# Computed band gaps for selected crystals that contain silicon

For this exercise, the band gaps of 8 crystals that contain silicon were calculated with r2SCAN+rVV10, using the unnamed code, and collected in the table below. We obtained the mean atomic mass from the formula of each crystal, not from the calculations.

```
crystal  structure  mean atomic mass (u)  band gap (eV)
SiO2          Ama2                 20.03            6.4
SiO2         I-42d                 20.03            6.6
SiO2        C222_1                 20.03            6.3
SiF4         I-43m                 20.82            8.8
CaSi          Cmcm                 34.08            0.0
Si3Ru2        Pbcn                 57.28            0.7
SiRh2         Pnma                 77.97            0.0
LaSi          Pnma                 83.50            0.0
```

Averaged over the 3 crystals that contain oxygen, the band gap was 6.4 eV. The remaining crystals averaged 1.9 eV. As a rule, though not without exceptions, the crystals with the higher mean atomic mass were those with the smaller band gap. This did not hold for SiF4 and SiO2 (Ama2). Although the mean atomic mass was higher for SiF4 (20.82 u) than for SiO2 (Ama2) (20.03 u), the band gap of SiF4 (8.8 eV) was larger than that of SiO2 (Ama2) (6.4 eV).